Calculated volume per atom and density of crystals that contain aluminium

Here the volume per atom and density of 14 crystals that contain aluminium are shown. Each value was calculated in VASP 6.6.1, with PBE as the method.

| crystal | structure | volume per atom (Å³) | density (g/cm³) |
|---|---|---|---|
| AlCdNi6C2 | P4/mmm | 11.114 | 7.70 |
| Ti3Al | Cu3Au type | 16.562 | 4.28 |
| AlAg6Sb | Pmm2 | 18.557 | 8.90 |
| ScAl3In2N6 | P3m1 | 13.047 | 4.66 |
| Zr2AlN | P6_3/mmc | 16.516 | 5.62 |
| HfAl2CdO6 | P-3m1 | 11.501 | 6.37 |
| Y2Sc2AlN5 | I4mm | 12.514 | 4.84 |
| CaHfAl2O6 | Imm2 | 10.202 | 6.00 |
| Al5Ni | P4/mmm | 15.015 | 3.57 |
| Al2CoCu | Pmc2_1 | 12.736 | 5.75 |
| MgAl5 | P2/m | 17.387 | 2.53 |
| AlNiAgPt | P4mm | 14.455 | 11.16 |
| Al2Ga2GeO8 | C2/m | 10.908 | 4.61 |
| Ti4Al2BiSb | Pmmm | 18.425 | 6.49 |

Of all crystals in the table, AlAg6Sb has the largest volume per atom, 18.557 Å³, while CaHfAl2O6 has the smallest volume per atom, 10.202 Å³. The volume per atom does not follow the density in any clear way for the crystals listed here. A density can be computed from two quantities, the mean atomic mass and the volume per atom, by dividing the first by the second. Masses in u and volumes in Å³ require a factor of 1.6605 to give g/cm³.